## Calculated minimum direct gap, electron affinity and ionisation energy for films that contain oxygen

For 15 films that contain oxygen, the minimum direct gap, electron affinity and ionisation energy were calculated with PBE+D3. The calculations were done in GPAW. The table shows the results. Before these calculations, all structures were relaxed with PBE.

| crystal | crystal structure | film | minimum direct gap (eV) | electron affinity (eV) | ionisation energy (eV) |
|---|---|---|---|---|---|
| Al2O3(0001) | R-3c | 8.7 Å | 4.7 | 1.842 | 6.529 |
| SiO2(100) | rutile | 12.7 Å | 4.6 | 3.923 | 8.533 |
| AlGaO3(0001) | R-3 | 17.9 Å | 3.5 | 3.119 | 6.624 |
| BAsO4(100) | I-4 | 6.9 Å | 3.3 | 3.286 | 6.601 |
| Si2SO3(001) | – | 7 Å, S at the surface | 2.9 | 4.183 | 7.058 |
| ZnBe3O4(010) | Amm2 | 17.0 Å | 2.6 | 4.010 | 6.461 |
| Si2SeO3(001) | – | 7 Å, Se at the surface | 2.4 | 4.034 | 6.440 |
| Ga2O3(100) | C2/m | 18.2 Å | 2.0 | 5.046 | 7.035 |
| MgO(110) | rock salt | 6.0 Å | 2.0 | 2.762 | 4.741 |
| ZnO(001) | rock salt | 13.0 Å | 2.0 | 4.500 | 5.202 |
| Ge2N2O(010) | Cmc2_1 | 11.7 Å | 1.7 | 4.888 | 6.620 |
| ZnSnO3(100) | C2/m | 10.4 Å | 1.7 | 5.137 | 6.749 |
| In2O3(0001) | R-3c | 7.4 Å | 1.5 | 5.067 | 6.589 |
| CdSnO3(100) | C2/m | 17.4 Å | 0.8 | 6.078 | 6.850 |
| ZnSn2O5(001) | Cmcm | 10.4 Å | 0.7 | 5.933 | 6.567 |

When the minimum direct gap is larger, the electron affinity is usually smaller. One exception can be seen when Si2SO3(001) is compared with MgO(110). Si2SO3(001) has the larger minimum direct gap, 2.9 eV against 2.0 eV. But its electron affinity is larger, 4.183 eV against 2.762 eV. A mean minimum direct gap of 1.1 eV is found for the 3 crystals that contain tin. The remaining crystals give a mean of 2.8 eV.